### Density of states near the Fermi level and maximum shift of a host atom across germanium vacancies

The table lists density of states near the Fermi level and maximum shift of a host atom for 11 germanium vacancies, all computed with PBEsol in the unnamed plane-wave code.

| crystal | crystal structure | defect | DOS within 0.4 eV of the Fermi level (states/eV per atom) | max. shift of a host atom (Å) |
|---|---|---|---|---|
| SiGe | C2/c | Ge vacancy, cell of 31 atoms | 0.22 | 1.19 |
| Zr3Ti3SiGe2 | P-62m | Ge vacancy, cell of 26 atoms | 0.78 | 0.04 |
| Hf3Ge2 | P4/mbm | Ge vacancy, cell of 29 atoms | 0.71 | 0.07 |
| RhGe | P2_13 | Ge vacancy, cell of 31 atoms | 0.51 | 0.18 |
| TaGe2 | P6_222 | Ge vacancy, cell of 26 atoms | 0.33 | 0.23 |
| TiWSiGe | Pmm2 | Ge vacancy (next to 2 Ge, 4 Si, 4 Ti and 2 W), cell of 31 atoms | 0.54 | 0.14 |
| HfZn2Ge | P4/mmm | Ge vacancy, cell of 31 atoms | 0.33 | 0.14 |
| Ge9Sn | R3m | Ge vacancy (site 7 of 9), cell of 29 atoms | 0.24 | 0.43 |
| SiGeSn | P3m1 | Ge vacancy (next to 4 Sn), cell of 23 atoms | 0.32 | 0.53 |
| Ti8Si5Ge3 | P2/m | Ge vacancy (site 1 of 2), cell of 31 atoms | 0.65 | 0.15 |
| BaSrRh4Ge4 | C2/m | Ge vacancy (site 2 of 2), cell of 29 atoms | 0.38 | 0.16 |

The Ge vacancy in SiGe has the largest maximum shift of a host atom (1.19 Å), the Ge vacancy in Zr3Ti3SiGe2 the smallest (0.04 Å). Crystals with a larger maximum shift of a host atom mostly have a lower density of states near the Fermi level. One exception is the Ge vacancy in RhGe. Its maximum shift of a host atom is larger than that of the Ge vacancy in HfZn2Ge (0.18 Å vs 0.14 Å), but its density of states near the Fermi level is higher (0.51 states/eV per atom vs 0.33 states/eV per atom).